Calculated minimum direct gaps of crystals that contain indium

The minimum direct gaps reported here for 16 crystals that contain indium are calculated values. They were obtained with VASP, using HSE06. The structures used here were obtained from a previous relaxation with r2SCAN. Unlike the other columns, the mean atomic mass is not obtained from the calculations but from the formula of each crystal.

| crystal | structure | mean atomic mass (u) | minimum direct gap (eV) |
|---|---|---|---|
| ScZnInO4 | R3m | 41 | 3.45 |
| ZnInAsTe | R3m | 96 | 0.96 |
| Al3InAs4 | Amm2 | 62 | 1.96 |
| Ga2InSb3 | P3m1 | 103 | 0.23 |
| InCdSbS | R3m | 95 | 0.27 |
| Cs2InAgCl6 | Fm-3m | 70 | 2.44 |
| AlGaIn2Sb4 | Pmm2 | 102 | 0.78 |
| Al2In6AsP7 | P3m1 | 65 | 1.80 |
| YInN2 | I4_1/amd | 58 | 2.39 |
| In6P5N | P31m | 71 | 0.73 |
| In2SeS2 | Imm2 | 75 | 1.29 |
| YScInN3 | Imm2 | 48 | 2.74 |
| AlIn7P8 | P-42m | 67 | 1.69 |
| GaInTeS | Fmmm | 86 | 0.57 |
| MgInAsSe | R3m | 73 | 1.32 |
| AlInAsP | P3m1 | 62 | 1.59 |

The minimum direct gap is largest for ScZnInO4 (3.45 eV) and smallest for Ga2InSb3 (0.23 eV). Where the mean atomic mass is higher, the minimum direct gap is mostly smaller. This trend is not followed by Cs2InAgCl6 and AlInAsP. For Cs2InAgCl6, the mean atomic mass is 70 u and the minimum direct gap is 2.44 eV, while for AlInAsP they are 62 u and 1.59 eV. Thus the mean atomic mass of Cs2InAgCl6 is higher, but its minimum direct gap is larger. The mean atomic mass of Cs2InAgCl6 is 70 u, close to the 71 u of In6P5N, whereas the minimum direct gap is 2.44 eV for Cs2InAgCl6 and 0.73 eV for In6P5N.